Crystals that contain gallium: effective electron mass and effective hole mass

VASP calculations with LAK provided the effective electron mass and effective hole mass of the 9 crystals that contain gallium in the table. The structures used here had been relaxed previously with a separate method, PBEsol. The mean atomic mass is not a result of the calculations. It follows from the chemical formula.

```
crystal,structure,electron mass (mₑ),mean atomic mass (u),hole mass (mₑ)
AlGaIn2O6,R3,0.270,42,1.87
GaAgTe2,I-42d,0.092,108,0.19
AlGaInAs3,P1,0.094,73,0.20
Al2GaN3,P3m1,0.323,28,0.76
GaInO3,P6_3/mmc,0.236,47,1.64
VGaO4,Cmmm,0.872,31,1.75
Al3Ga4As7,R3m,0.138,63,0.23
LuGaO3,P6_3/mmc,0.359,59,1.12
ScGa2InO6,P-3m1,0.337,40,2.40
```

In general, the effective electron mass is larger where the effective hole mass is larger. Contrary to this tendency, the effective electron mass of AlGaIn2O6 (0.270 mₑ) is smaller than that of LuGaO3 (0.359 mₑ), even though the effective hole mass of AlGaIn2O6 (1.87 mₑ) is larger than that of LuGaO3 (1.12 mₑ).

The tendency is also not followed by GaInO3 relative to Al2GaN3: with a larger effective hole mass (1.64 mₑ as opposed to 0.76 mₑ), GaInO3 has a smaller effective electron mass (0.236 mₑ as opposed to 0.323 mₑ). Among the crystals, the 5 that contain oxygen average 1.76 mₑ in effective hole mass, against 0.35 mₑ for the remainder. The effective hole mass is largest for ScGa2InO6, at 2.40 mₑ, and smallest for GaAgTe2, at 0.19 mₑ.